**Formation energy, density of states near the Fermi level and density in crystals that contain phosphorus**

The table below lists 11 crystals that contain phosphorus. For each crystal it gives the formation energy, density of states near the Fermi level and density. All values were calculated with PBE+rVV10L in VASP 6.6.1.

<table>
<tr><th>crystal</th><th>formation energy (eV/atom)</th><th>DOS within 0.2 eV of the Fermi level (states/eV per atom)</th><th>density (g/cm³)</th></tr>
<tr><td>TaReMoP3 (P-6)</td><td>−0.63</td><td>0.4</td><td>10.4</td></tr>
<tr><td>TaWMoP3 (P-6)</td><td>−0.70</td><td>0.3</td><td>10.3</td></tr>
<tr><td>TaNbP2 (P-6m2)</td><td>−1.00</td><td>0.2</td><td>8.7</td></tr>
<tr><td>TaNbMoP3 (P-6)</td><td>−0.90</td><td>0.4</td><td>8.3</td></tr>
<tr><td>TaVMoP3 (P-6)</td><td>−0.83</td><td>0.5</td><td>8.0</td></tr>
<tr><td>NbP (WC type)</td><td>−1.05</td><td>0.3</td><td>6.5</td></tr>
<tr><td>Zn3P2 (Pn-3m)</td><td>0.01</td><td>0.1</td><td>4.7</td></tr>
<tr><td>InP3 (R-3m)</td><td>−0.09</td><td>0.1</td><td>4.3</td></tr>
<tr><td>SnP3 (R-3m)</td><td>−0.06</td><td>0.2</td><td>4.2</td></tr>
<tr><td>GeP3 (R-3m)</td><td>−0.03</td><td>0.2</td><td>3.8</td></tr>
<tr><td>AsP4 (I4/mmm)</td><td>0.36</td><td>0.4</td><td>3.7</td></tr>
</table>

The density is highest for TaReMoP3. Its value is 10.4 g/cm³. The density is lowest for AsP4. Its value is 3.7 g/cm³. A pattern appears when we sort by density. As the density becomes higher, the formation energy mostly becomes lower. Some crystals may break the pattern. Here is one exception. The density of TaReMoP3 is 10.4 g/cm³, and that of NbP is 6.5 g/cm³. So TaReMoP3 has the higher density. But the formation energy of TaReMoP3 is higher: −0.63 eV/atom, compared with −1.05 eV/atom for NbP. Some crystals contain tantalum. There are 5 of them. On average, their density is 9.1 g/cm³. For the others, the average is 4.5 g/cm³.